# Calculated work function and surface energy for films with (001) faces

For 9 films with (001) faces, the work function and surface energy were calculated with PBE using CP2K 2026.2. The values are given below.

\begin{tabular}{lrrrr}
\hline
crystal & crystal structure & film & work function (eV) & surface energy (J/m²) \\
\hline
V2B3(001) & Cmcm & 7.5 Å & 4.8 & 3.681 \\
RhRu(001) & C2/m & 18.5 Å & 4.4 & 2.599 \\
YIn2N3(001) & Immm & 5.0 Å & 4.9 & 1.884 \\
NbC(001) & rock salt & 4.5 Å & 3.5 & 1.536 \\
TiN(001) & rock salt & 12.7 Å & 3.0 & 1.240 \\
NiSi(001) & P2\_13 & 11.3 Å & 4.8 & 0.846 \\
Cd2Ni3Sn2(001) & C2/m & 9.8 Å & 4.2 & 0.752 \\
Sr2FeO4(001) & I4/mmm & 12.4 Å & 2.5 & 0.517 \\
Ni2AsPS2(001) & P2\_1 & 5.6 Å & 4.9 & 0.503 \\
\hline
\end{tabular}

In this set of crystals, surface energy and work function do not appear to be related in any clear way. A mean work function of 4.6 eV is obtained for the 3 crystals that contain nickel, compared with 3.9 eV for the others.